Table of volume per atom and formation energy for crystals of 5 elements

The volume per atom and formation energy of 9 crystals of 5 elements were obtained from PBEsol calculations run in VASP, and the results are tabulated here. The mean atomic mass was taken from the formula and was not calculated. Whether every crystal listed can actually be made was not shown by these calculations. Some exist only on paper.

| crystal | structure | volume per atom (Å³) | mean atomic mass (u) | formation energy (eV/atom) |
|---|---|---|---|---|
| Lu2AlGaS5O | Cm | 19.393 | 62.3 | -1.58 |
| Y2ScAl8InN12 | Cm | 12.029 | 30.1 | -1.42 |
| Cs4H4Se3SO16 | P1 | 17.181 | 37.9 | -1.32 |
| BaSrHf2Pd4Bi4 | R3m | 25.714 | 153.6 | -0.64 |
| Al4Cu4Te3SeS4 | P1 | 21.523 | 59.5 | -0.56 |
| Y4Al2Si4SnPb | P-1 | 20.941 | 70.7 | -0.55 |
| Mg2Ge2Te3Se2S | Cm | 25.305 | 76.7 | -0.39 |
| Ge2Pb4TeSe4S | Amm2 | 27.111 | 120.8 | -0.34 |
| Ni2AgAuPd2Sn2 | P3m1 | 17.796 | 109.1 | -0.01 |

The volume per atom ranged from 12.029 Å³ for Y2ScAl8InN12 to 27.111 Å³ for Ge2Pb4TeSe4S. Crystals with a larger volume per atom mostly had a higher mean atomic mass as well. The tendency did not hold for Al4Cu4Te3SeS4 and Ni2AgAuPd2Sn2. Al4Cu4Te3SeS4 had a volume per atom of 21.523 Å³ and a mean atomic mass of 59.5 u, while Ni2AgAuPd2Sn2 had 17.796 Å³ and 109.1 u, so the larger volume per atom came with the lower mean atomic mass. Splitting the table into the 3 crystals that contain tellurium and the rest gave mean volumes per atom of 24.646 Å³ and 18.842 Å³. BaSrHf2Pd4Bi4 and Mg2Ge2Te3Se2S had nearly the same volume per atom, 25.714 Å³ and 25.305 Å³, but clearly different mean atomic masses, 153.6 u and 76.7 u.